Here we look at 20 point defects in crystals that contain phosphorus. The table shows their distance to the site's neighbours, change in volume per atom and density of states near the Fermi level. We calculated these values with PBEsol, using VASP 6.6.1.

| crystal | crystal structure | defect | mean distance to neighbours (Å) | change in volume (%) | DOS within 0.4 eV of the Fermi level (states/eV per atom) |
|---|---|---|---|---|---|
| LiLaSnP2 | Pmmm | 25% Hf | 2.83 | −3.7 | 0.35 |
| Mo2As3P | Cm | 11.1% Si | 2.72 | −0.8 | 0.33 |
| TiCrP | P-62m | Nb-doped, cell of 27 atoms | 2.68 | 2.4 | 0.65 |
| LiFeP | P4/nmm | 12.5% Cu | 2.68 | −2.3 | 0.56 |
| SrCuP | P6_3/mmc | Pb-doped, cell of 24 atoms | 2.67 | 4.8 | 0.21 |
| Fe2P | P-62m | 16.7% Ni | 2.65 | 0.0 | 0.81 |
| In3AsP2 | I4/mmm | Zn-doped, cell of 30 atoms | 2.65 | −1.2 | 0.48 |
| Nb2AsP | Imm2 | 11.1% Ge | 2.60 | 0.1 | 0.31 |
| Al4In2As5P | P3m1 | Be-doped, cell of 36 atoms | 2.58 | −1.1 | 0.34 |
| AlIn2P3 | P-3m1 | Ge-doped, cell of 24 atoms | 2.57 | 0.3 | 0.40 |
| In2SbP | R3m | 25% Si | 2.57 | 0.2 | 0.19 |
| TaNbP2 | Pmm2 | Mo-doped, cell of 32 atoms | 2.49 | −0.6 | 0.22 |
| Ga3AsPN | P3m1 | Se-doped, cell of 24 atoms | 2.48 | 1.1 | 0.09 |
| InBP2 | P3m1 | Ge-doped, cell of 36 atoms | 2.33 | −1.1 | 0.20 |
| GaBAsP | R3m | S-doped, cell of 28 atoms | 2.23 | −1.7 | 0.19 |
| InBAsP | P3m1 | Ge-doped, cell of 36 atoms | 2.21 | −0.7 | 0.11 |
| Al2PN | R-3m | C-doped, cell of 28 atoms | 2.11 | −0.1 | 0.18 |
| In2Pd3PCl | R3m | N-doped, cell of 28 atoms | 2.00 | −1.4 | 0.40 |
| Ga3PN2 | P6_3mc | 25% C | 1.99 | 0.6 | 0.12 |
| Al4PN3 | P3m1 | 8.33% C | 1.95 | 0.0 | 0.05 |

Now compare the distance to the site's neighbours with the density of states near the Fermi level. Crystals with a larger distance to the site's neighbours mostly have a higher density of states near the Fermi level as well. This is a tendency, not a strict rule. The trend has exceptions, and In2SbP with 25% Si and N-doped In2Pd3PCl are one example. In2SbP with 25% Si has a larger distance to the site's neighbours than N-doped In2Pd3PCl (2.57 Å versus 2.00 Å). Still, the density of states near the Fermi level of In2SbP with 25% Si is lower (0.19 states/eV per atom versus 0.40 states/eV per atom). A similar distance to the site's neighbours does not mean a similar density of states near the Fermi level. Nb-doped TiCrP has 2.68 Å and Pb-doped SrCuP has 2.67 Å. Yet their density of states near the Fermi level values are 0.65 states/eV per atom and 0.21 states/eV per atom. Now split the table into two groups. 4 crystals contain nitrogen. Their mean density of states near the Fermi level is 0.11 states/eV per atom. The remaining crystals have a mean density of states near the Fermi level of 0.36 states/eV per atom.